**Electron affinity and band gap of single layers from calculation**

Here I collect 8 single layers and give their electron affinity and band gap, each calculated with PBE+U using VASP 6.6.1. Before these calculations, I relaxed the crystal structures with PBEsol.

```
crystal  electron affinity (eV)  band gap (eV)
ZnCdF4                     4.68          4.363
ZnCdCl4                    3.49          4.299
ZnCdBr4                    3.52          3.492
ZrMo2O8                    5.33          3.465
ZnCdI4                     3.86          2.250
MoO3                       6.56          1.909
CuBrCl                     5.70          0.998
MoS3                       5.55          0.567
```

- As a tendency, the electron affinity falls as the band gap rises in this table.
- The tendency does not hold for ZnCdF4 and ZnCdBr4. The band gap of ZnCdF4 is 4.363 eV and that of ZnCdBr4 is 3.492 eV, but the electron affinity of ZnCdF4, 4.68 eV, is larger than the 3.52 eV of ZnCdBr4.
- A further exception is MoO3. Its band gap is larger than that of MoS3 (1.909 eV against 0.567 eV), yet its electron affinity is larger (6.56 eV against 5.55 eV).
- If I take the 4 crystals that contain cadmium, their electron affinities average 3.89 eV. For the rest of the table the average is 5.79 eV.
- In band gap, ZnCdBr4 and ZrMo2O8 are nearly twins (3.492 eV and 3.465 eV). In electron affinity they are not, with 3.52 eV for ZnCdBr4 and 5.33 eV for ZrMo2O8.